Using r2SCAN in the unnamed plane-wave code, we calculated the density of states near the Fermi level and Fermi velocity of 11 crystals that contain silver, and the results are collected in the table below. The structures used here come from an earlier relaxation with PBE, a different method from the one used for the values. The mean atomic mass in the table is not a calculated result, but follows directly from each formula.

| crystal | structure | DOS within 0.2 eV of the Fermi level (states/eV per atom) | mean atomic mass (u) | mean Fermi velocity (×10⁵ m/s) |
|---|---|---|---|---|
| Ag2SnBi | P-6m2 | 0.38 | 135.86 | 10.643 |
| ZnAgPt2 | P4/mmm | 0.32 | 140.85 | 9.794 |
| GdAgHgPt | F-43m | 0.48 | 165.20 | 7.211 |
| MnAl2Ag | P4/mmm | 0.36 | 54.19 | 6.027 |
| CoAg | R-3m | 0.54 | 83.40 | 5.466 |
| ScAg2 | I4/mmm | 0.38 | 86.90 | 5.389 |
| AlAgTe2 | R-3m | 0.26 | 97.51 | 4.814 |
| CoAgPdPt | Pmmm | 0.70 | 117.08 | 4.656 |
| Co2CuAg | P4mm | 0.68 | 72.32 | 4.170 |
| NiAgRu | Fmm2 | 0.86 | 89.21 | 4.144 |
| Ni2AgAu | C2/m | 0.94 | 105.56 | 3.607 |

Of all the crystals here, Ag2SnBi has the highest Fermi velocity, at 10.643 ×10⁵ m/s, and Ni2AgAu the lowest Fermi velocity, at 3.607 ×10⁵ m/s. On the whole, crystals with a higher density of states near the Fermi level have a lower Fermi velocity, though the rule is not strict. One pair that breaks the pattern is GdAgHgPt and AlAgTe2. Although GdAgHgPt has a higher density of states near the Fermi level (0.48 states/eV per atom, compared with 0.26 states/eV per atom for AlAgTe2), its Fermi velocity is higher (7.211 ×10⁵ m/s, compared with 4.814 ×10⁵ m/s).